### Calculated defect formation energy, outward shift of the neighbours and maximum gap near the Fermi level for point defects in crystals that contain selenium

For 8 point defects in crystals that contain selenium, the defect formation energy, outward shift of the neighbours and maximum gap near the Fermi level were calculated with r2SCAN using VASP, and the table gives the results.

| crystal | crystal structure | defect | defect formation energy (eV) | mean outward shift of neighbours (Å) | max. gap near the Fermi level (eV) |
|---|---|---|---|---|---|
| Zn3SeS2 | P3m1 | Se vacancy (site 1 of 2), cell of 35 atoms | 3.63 | −0.32 | 1.95 |
| ScZrAgSe4 | Imma | Sc vacancy, cell of 27 atoms | 7.21 | 0.04 | 0.62 |
| Zn2SeS | P-4m2 | Se vacancy, cell of 31 atoms | 3.82 | −0.17 | 2.26 |
| GaCd2AgSe4 | Pmn2_1 | Ag vacancy, cell of 31 atoms | 1.22 | −0.16 | 1.19 |
| MgZn3CdSe5 | Imm2 | Se vacancy (site 2 of 5), cell of 29 atoms | 3.94 | −0.20 | 1.79 |
| ZrSnSe2S2 | P-4 | Se-on-Sn antisite (next to 4 Se), cell of 24 atoms | 2.64 | −0.02 | 1.11 |
| Cd2SeS | P3m1 | Se-on-S antisite (site 2 of 2), cell of 32 atoms | 0.09 | 0.08 | 1.18 |
| Cr2CdSe4 | spinel | Cr vacancy, cell of 27 atoms | 4.42 | 0.09 | 0.21 |

In most pairs, the crystal with the larger maximum gap near the Fermi level has the smaller outward shift of the neighbours. Compare the Se vacancy in Zn2SeS with the Se vacancy in Zn3SeS2: the maximum gap near the Fermi level is 2.26 eV against 1.95 eV, while the outward shift of the neighbours is −0.17 Å against −0.32 Å, so the Se vacancy in Zn2SeS has the larger outward shift of the neighbours despite the larger maximum gap near the Fermi level.

Of all entries, the Se vacancy in Zn2SeS reaches the largest maximum gap near the Fermi level (2.26 eV) and the Cr vacancy in Cr2CdSe4 the smallest (0.21 eV). The Ag vacancy in GaCd2AgSe4 and the Se-on-S antisite in Cd2SeS have nearly the same maximum gap near the Fermi level, 1.19 eV and 1.18 eV, but clearly different outward shifts of the neighbours: −0.16 Å and 0.08 Å.